Calculated bulk modulus, mean nearest-neighbour distance and effective electron mass for crystals of three elements

For 19 crystals of three elements, the bulk modulus, mean nearest-neighbour distance and effective electron mass were calculated at the optB88-vdW level using SIESTA 5.4.2. The results are collected in the following table.

```
crystal,structure,bulk modulus (GPa),mean nearest-neighbour distance (Å),electron mass (mₑ)
MoTeSe,P-6m2,52.33,2.6757,0.74
WMoO4,P-6m2,120.17,2.0518,0.67
ZnBeS2,P3m1,75.23,2.1823,0.61
SrPbF4,R-3m,78.88,2.5134,0.60
BaSrF4,R-3m,76.63,2.5339,0.48
GaBN2,R3m,225.04,1.6684,0.45
Y2InN3,P-3m1,156.28,2.4127,0.42
PtSnS4,C2/m,40.15,2.4701,0.42
B2PN,P-4m2,215.02,1.7526,0.34
Sr2NF,R-3m,62.94,2.6207,0.33
LaGaO3,cubic perovskite,180.36,2.1231,0.30
Mg3Se2S,I-4m2,50.16,2.5450,0.21
GaBiO3,cubic perovskite,171.93,2.1191,0.20
GaInS2,P-6m2,34.58,2.4859,0.14
GaInS2,R3m,30.43,2.4884,0.13
Al3Sb2As,I-4m2,54.80,2.6206,0.10
In2SeS,R3m,29.78,2.6460,0.08
Zn4TeSe3,R3m,60.46,2.4917,0.08
Al3BiSb2,I-4m2,45.75,2.7310,0.04
```

- As a rule, though not without exception, a crystal with a larger mean nearest-neighbour distance has a lower bulk modulus.
- Compare Sr2NF and GaInS2 (P-6m2): the mean nearest-neighbour distance is 2.6207 Å for Sr2NF and 2.4859 Å for GaInS2 (P-6m2), so Sr2NF has the larger mean nearest-neighbour distance. Its bulk modulus, however, is higher: 62.94 GPa against 34.58 GPa.
- For the 4 entries that contain nitrogen, the bulk modulus averages 164.82 GPa. For all other entries it averages 73.44 GPa.
- The bulk modulus ranges from 29.78 GPa for In2SeS to 225.04 GPa for GaBN2.